**Results for crystals of three elements: volume per atom and band gap**

The table below lists the volume per atom and band gap of 6 crystals of three elements, calculated with AM05 in VASP.

```json
[
  {"crystal": "RhIrMo6", "structure": "Pm-3", "volume per atom (Å³)": 14.912, "band gap (eV)": 0.0},
  {"crystal": "LiGaTe2", "structure": "R3m", "volume per atom (Å³)": 29.759, "band gap (eV)": 0.0},
  {"crystal": "Ta3VS10", "structure": "Amm2", "volume per atom (Å³)": 27.589, "band gap (eV)": 0.3},
  {"crystal": "HfNiSi", "structure": "half-Heusler", "volume per atom (Å³)": 15.544, "band gap (eV)": 0.7},
  {"crystal": "NbGaO4", "structure": "P-4m2", "volume per atom (Å³)": 10.188, "band gap (eV)": 2.3},
  {"crystal": "Mg2TiO4", "structure": "P4_122", "volume per atom (Å³)": 10.753, "band gap (eV)": 3.5}
]
```

Crystals with a larger band gap generally have a smaller volume per atom, although the trend is not without exceptions. Ta3VS10 and RhIrMo6 go against this tendency. Ta3VS10 has the larger band gap (0.3 eV against 0.0 eV), yet its volume per atom is larger (27.589 Å³ against 14.912 Å³).